Maximum atomic spin moment and work function across a set of films with (111) faces

The table lists the maximum atomic spin moment and work function of 7 films with (111) faces, all calculated with LDA in Quantum ESPRESSO.

```
crystal,crystal structure,film,max. spin moment of an atom (μB),work function (eV)
MnPt3(111),Cu3Au type,8.9 Å,3.7,5.649
Fe(111),bcc,12.7 Å,2.4,4.569
Fe2Au3(111),–,"12 Å, Fe at the surface",3.0,4.819
Ni(111),fcc,9.9 Å,0.7,5.519
Ni5Pd2(111),–,"14 Å, Pd at the surface",0.7,5.592
FeNi3(111),Cu3Au type,6.0 Å,2.8,5.451
Ni5Ru2(111),–,"14 Å, Ru at the surface",0.6,5.591
```

The work function ranges from 4.569 eV for Fe(111) to 5.649 eV for MnPt3(111). The maximum atomic spin moment gives no clear indication of the work function here. The 3 crystals that contain iron have a mean work function of 4.946 eV, the others one of 5.588 eV.